Data memo: formation energy, density and lattice parameter a of crystals with the Heusler structure

Calculations with SevenNet-l3i5 in SevenNet 0.13.0 gave the formation energy, density and lattice parameter a shown below for 10 crystals with the Heusler structure. No calculation is needed for the mean atomic mass, which follows from the formula.

| crystal | formation energy (eV/atom) | density (g/cm³) | a (Å) | mean atomic mass (u) |
|---|---|---|---|---|
| Ni2OsSi | 0.17 | 11.438 | 5.80 | 84 |
| TiTa2W | −0.05 | 14.261 | 6.51 | 148 |
| Cu2PdSn | −0.15 | 9.684 | 6.23 | 88 |
| TaRu2Sn | −0.28 | 12.718 | 6.40 | 125 |
| MgNi2Sn | −0.29 | 7.405 | 6.16 | 65 |
| Ta2RuRe | −0.37 | 16.540 | 6.39 | 162 |
| LiGa2Ni | −0.39 | 6.570 | 5.92 | 51 |
| LiGa2Pd | −0.53 | 7.056 | 6.20 | 63 |
| LiGa2Pt | −0.62 | 9.615 | 6.18 | 85 |
| LiPd2Sn | −0.65 | 8.743 | 6.36 | 85 |

The lattice parameter a is largest for TiTa2W, at 6.51 Å, and smallest for Ni2OsSi, at 5.80 Å. The lattice parameter a and the mean atomic mass tend to rise together. Where the lattice parameter a is larger, the mean atomic mass is mostly higher.

The tendency does not hold for LiGa2Pd and Ni2OsSi. Although LiGa2Pd has the larger lattice parameter a, 6.20 Å against 5.80 Å, its mean atomic mass of 63 u is lower than the 84 u of Ni2OsSi. For LiGa2Ni 5.92 Å, LiGa2Pd 6.20 Å, LiGa2Pt 6.18 Å, where one element moves down its group, the lattice parameter a rises at some steps and falls at others.